Summary of band gaps in crystals that contain oxygen

The table lists the band gaps of 16 crystals that contain oxygen, calculated with r2SCAN in the unnamed code. Prior to these calculations, each structure was relaxed using PBEsol. Unlike the other columns, the mean atomic mass follows directly from the formula.

| crystal | mean atomic mass (u) | band gap (eV) |
|---|---|---|
| La2GaFeO6 (P4/mmm) | 49.9 | 0.0 |
| Ni3TeO6 (R3) | 40.0 | 0.9 |
| HfTiO4 (P-42_1m) | 48.4 | 2.7 |
| Ba3SrZr2Pb2O12 (I4mm) | 64.4 | 1.0 |
| CaIrO3 (Cmcm) | 56.1 | 0.0 |
| Li12Bi4SO11 (Amm2) | 40.3 | 0.0 |
| LuGa2InO6 (R3) | 52.5 | 2.9 |
| KYNiO3 (Imm2) | 39.1 | 0.8 |
| RuWO4 (P-42_1m) | 58.2 | 0.2 |
| HfTiNbVO8 (Pmmm) | 41.5 | 0.0 |
| HfVO4 (Pmc2_1) | 48.9 | 0.0 |
| Zr2Hf4SiGeO16 (P-4m2) | 52.2 | 4.5 |
| HfSiGe2O8 (Cmm2) | 40.0 | 3.0 |
| YTaO4 (C2/c) | 55.6 | 4.6 |
| SrTaNO2 (Pmc2_1) | 62.9 | 1.5 |
| Pr2TiZnO6 (Fm-3m) | 49.1 | 0.0 |

For these crystals, knowing the band gap says little about the mean atomic mass.